Films with (10-10) faces: work function, mean nearest-neighbour distance and surface energy

This data set contains 18 films with (10-10) faces. For each, VASP with PBE provides the calculated work function, mean nearest-neighbour distance and surface energy.

<table>
<tr><th>crystal</th><th>crystal structure</th><th>film</th><th>work function (eV)</th><th>mean nearest-neighbour distance (Å)</th><th>surface energy (J/m²)</th></tr>
<tr><td>Ta2NbC3(10-10)</td><td>P-3m1</td><td>5.5 Å</td><td>4.3</td><td>2.05</td><td>3.2</td></tr>
<tr><td>TaN(10-10)</td><td>P-62m</td><td>7.6 Å</td><td>4.3</td><td>2.09</td><td>2.7</td></tr>
<tr><td>Hf3CN2(10-10)</td><td>P-3m1</td><td>8.4 Å</td><td>3.8</td><td>2.14</td><td>2.7</td></tr>
<tr><td>HfTiN2(10-10)</td><td>P-3m1</td><td>8.0 Å</td><td>4.0</td><td>2.15</td><td>1.6</td></tr>
<tr><td>Co2Rh(10-10)</td><td>CdI2 type</td><td>11.3 Å</td><td>4.6</td><td>2.45</td><td>2.2</td></tr>
<tr><td>NiPt(10-10)</td><td>R-3m</td><td>4.7 Å</td><td>5.2</td><td>2.49</td><td>1.9</td></tr>
<tr><td>CoRh(10-10)</td><td>NiAs type</td><td>6.9 Å</td><td>4.9</td><td>2.52</td><td>1.9</td></tr>
<tr><td>In3Ni2(10-10)</td><td>P-3m1</td><td>7.7 Å</td><td>4.3</td><td>2.58</td><td>1.1</td></tr>
<tr><td>Ru(10-10)</td><td>hcp</td><td>14.1 Å</td><td>4.8</td><td>2.64</td><td>3.0</td></tr>
<tr><td>Ir(10-10)</td><td>hcp</td><td>14.3 Å</td><td>5.5</td><td>2.69</td><td>2.3</td></tr>
<tr><td>LaZnNi(10-10)</td><td>P-62m</td><td>12.6 Å</td><td>2.7</td><td>2.71</td><td>1.1</td></tr>
<tr><td>AgPt(10-10)</td><td>R-3m</td><td>4.1 Å</td><td>5.1</td><td>2.72</td><td>1.4</td></tr>
<tr><td>Pt(10-10)</td><td>hcp</td><td>12.0 Å</td><td>5.6</td><td>2.74</td><td>1.0</td></tr>
<tr><td>MnBi(10-10)</td><td>NiAs type</td><td>3.7 Å</td><td>4.1</td><td>2.81</td><td>0.6</td></tr>
<tr><td>Ti(10-10)</td><td>hcp</td><td>12.7 Å</td><td>3.9</td><td>2.84</td><td>2.0</td></tr>
<tr><td>Mg5Ge(10-10)</td><td>R32</td><td>9.4 Å</td><td>3.5</td><td>2.84</td><td>0.5</td></tr>
<tr><td>Ag(10-10)</td><td>P6_3/mmc</td><td>5.1 Å</td><td>4.5</td><td>2.87</td><td>0.7</td></tr>
<tr><td>K3P(10-10)</td><td>P6_3/mmc</td><td>9.9 Å</td><td>2.0</td><td>3.13</td><td>0.4</td></tr>
</table>

At 3.13 Å, the mean nearest-neighbour distance of K3P(10-10) is the largest in the table. Ta2NbC3(10-10) sits at the other end with 2.05 Å. Crystals with a larger mean nearest-neighbour distance mostly have a lower surface energy.

Ti(10-10) breaks the pattern relative to In3Ni2(10-10). Its mean nearest-neighbour distance is larger (2.84 Å against 2.58 Å), while its surface energy is higher (2.0 J/m² against 1.1 J/m²). With mean nearest-neighbour distances of 2.69 Å and 2.71 Å, Ir(10-10) and LaZnNi(10-10) are almost alike in this respect. Their surface energies, 2.3 J/m² and 1.1 J/m², are not.